### Calculated density, volume per atom and formation energy of crystals that contain selenium

This table gives calculated density, volume per atom and formation energy for 10 crystals that contain selenium. The method is PBEsol, and the calculations were done in VASP 6.6.1. Unlike the other columns, the mean atomic mass needs no calculation. The formula fixes it.

```
crystal,density (g/cm³),volume per atom (Å³),formation energy (eV/atom),mean atomic mass (u)
MgZn7Se8 (Pm),5.0,22.91,-0.724,69.6
Sb3Se8 (R-3),5.8,25.94,-0.052,90.6
AlGa3Cd2Se8 (C2),5.1,25.27,-0.632,78.1
Tl2PbSe3 (C2/m),8.7,27.14,-0.333,142.1
SbTeSe (C2/m),5.8,31.43,-0.124,109.4
RbNaSeO4 (P-3m1),3.7,16.25,-1.401,35.9
MgHg5Se3S3 (Pm),7.0,26.71,-0.356,113.4
Li3BiSe4 (Cmmm),5.6,20.37,-0.681,68.2
CsRbSe (P4/nmm),3.7,44.77,-1.074,99.1
Ti2Se (CdI2 type),5.6,17.17,-0.689,58.2
```

Crystals with a higher mean atomic mass tend to have a larger volume per atom as well. Tl2PbSe3 and CsRbSe go against this. Although Tl2PbSe3 has the higher mean atomic mass of the two (142.1 u and 99.1 u), its volume per atom of 27.14 Å³ is smaller than the 44.77 Å³ of CsRbSe. The volume per atom ranges from 16.25 Å³ for RbNaSeO4 to 44.77 Å³ for CsRbSe.